# Point defects in crystals that contain iron, calculated density of states near the Fermi level and maximum atomic spin moment

We ran LDA (VWN) calculations in FLEUR MaX-R8.1 for 6 point defects in crystals that contain iron and report their density of states near the Fermi level and maximum atomic spin moment in the following table. All structures were first relaxed with PBE and then used as they were.

```
crystal    crystal structure                      defect  DOS within 0.4 eV of the Fermi level (states/eV per atom)  max. spin moment of an atom (μB)
AlFe               CsCl type  Sn-doped, cell of 32 atoms                                                        1.1                             0.791
Fe2Ni                 I4/mmm                      20% Zn                                                        0.9                             2.460
Fe3Co4Ni5               Pmmm                      20% Ga                                                        1.0                             2.650
FeNi3                 I4/mmm                      20% Zn                                                        1.1                             2.728
Fe2Co3Ni3              P-4m2                    16.7% Pd                                                        1.0                             2.796
FePd3             Cu3Au type  Zn-doped, cell of 32 atoms                                                        1.0                             3.257
```

The largest maximum atomic spin moment belongs to Zn-doped FePd3, at 3.257 μB. The smallest belongs to Sn-doped AlFe, at 0.791 μB. In this table, the density of states near the Fermi level and the maximum atomic spin moment show no clear relation.